**Films that contain oxygen: band gap, ionisation energy and electron affinity**

What we had here were 17 films that contain oxygen, and for each of them we calculated the band gap, ionisation energy and electron affinity with revPBE, using GPAW. Before any of this, the crystal structures had been relaxed with PBEsol.

```
crystal         crystal structure                     film  band gap (eV)  ionisation energy (eV)  electron affinity (eV)
SiO2(100)                  rutile                    6.3 Å            4.7                     8.4                   3.713
TiO2(100)                P4_2/mnm                    9.2 Å            2.4                     7.5                   5.159
ZrTiO4(100)                  C2/m                   12.1 Å            3.0                     7.2                   4.250
Al2SiGeO7(010)                 Cm                   11.8 Å            3.1                     7.0                   3.897
YNbO4(010)                   P2/c                   10.8 Å            3.2                     6.9                   3.662
Ga2O3(001)                   C2/m                   11.3 Å            1.2                     6.7                   5.527
SiGeN2O(001)                 P2_1                   14.4 Å            2.8                     6.2                   3.343
MgZn2O3(010)                 Imm2                   19.4 Å            1.6                     6.0                   4.347
ZrHfO4(010)                  Pmmn                    7.1 Å            3.6                     5.6                   2.076
MgZnO2(11-20)                P3m1                    8.2 Å            2.2                     5.6                   3.410
ZrO2(110)                I4_1/amd                    4.2 Å            2.6                     5.1                   2.577
Mg2Cd3O5(001)                   –  12 Å, Mg at the surface            0.6                     4.8                   4.200
Cu2O(111)                   Pn-3m                    9.8 Å            0.6                     4.6                   4.021
YCuO2(11-20)                 R-3m                    3.5 Å            2.5                     4.5                   2.003
Li2PdO2(010)                 Immm                    7.6 Å            1.1                     3.8                   2.754
Ba2SnO4(001)               I4/mmm                   19.9 Å            2.5                     3.6                   1.118
HfO2(010)                  P2_1/c                    7.7 Å            1.8                     3.5                   1.689
```

The largest electron affinity in the table belonged to Ga2O3(001) (5.527 eV), and the smallest electron affinity belonged to Ba2SnO4(001) (1.118 eV). As a tendency rather than a strict rule, the crystals with the larger electron affinities also had the higher ionisation energies. An exception we marked was Ga2O3(001). Its electron affinity of 5.527 eV was larger than the 3.713 eV of SiO2(100), but its ionisation energy of 6.7 eV came out lower than the 8.4 eV of SiO2(100). ZrTiO4(100) had an electron affinity of 4.250 eV and Mg2Cd3O5(001) one of 4.200 eV, nearly equal, yet the ionisation energy of ZrTiO4(100) was 7.2 eV and that of Mg2Cd3O5(001) was 4.8 eV.